Below are 16 crystals that contain rhenium. The columns give their elastic constant C13, minimum optical phonon frequency and elastic constant C44. These values come from PET-OMat-S calculations in UPET.

| crystal | C13 (GPa) | min. optical phonon at Γ (cm⁻¹) | C44 (GPa) |
|---|---|---|---|
| NiPt2Re (P4/mmm) | 239.7 | 72.47 | 92.5 |
| GaCuRe2 (P4/mmm) | 220.1 | 93.36 | 152.2 |
| TaRe2 (I4/mmm) | 204.8 | 103.15 | 144.9 |
| Pt9Re (P-6m2) | 203.0 | 15.73 | 34.1 |
| GaAuRe2 (P4/mmm) | 198.1 | 117.57 | 155.1 |
| VIr6Re (P-6m2) | 197.1 | 86.07 | 170.5 |
| V3Pt2Re3 (P-6m2) | 195.9 | 77.32 | 48.7 |
| TaRe2 (CdI2 type) | 194.5 | 129.96 | 123.0 |
| Cr3Re (P4/mmm) | 163.3 | 42.61 | 116.0 |
| NiReP (P-62m) | 161.6 | 96.44 | 81.3 |
| Ga2CuPt4Re (R-3m) | 156.3 | 37.66 | 8.0 |
| MnGa2Pt4Re (R-3m) | 136.8 | 33.26 | 8.7 |
| Pt2Re2SnSb (R3m) | 126.8 | 33.64 | 2.5 |
| Zn2AuRe (P4/mmm) | 113.2 | 43.95 | 38.1 |
| GaHgRe2 (P4/mmm) | 56.2 | 73.62 | 51.2 |
| ReW2O9 (P4/mmm) | 39.0 | 49.24 | 71.4 |

The minimum optical phonon frequency ranges from 15.73 cm⁻¹ to 129.96 cm⁻¹. The low end is Pt9Re. The high end is TaRe2 (CdI2 type). Crystals with a higher elastic constant C44 mostly have a higher minimum optical phonon frequency as well. This is a tendency, not a strict rule. Compare Cr3Re with V3Pt2Re3. The elastic constant C44 is higher for Cr3Re, at 116.0 GPa against 48.7 GPa. The minimum optical phonon frequency of Cr3Re, 42.61 cm⁻¹, is nevertheless lower than that of V3Pt2Re3, 77.32 cm⁻¹. The mean minimum optical phonon frequency is 45.01 cm⁻¹ for the 6 crystals that contain platinum. It is 83.60 cm⁻¹ for the others.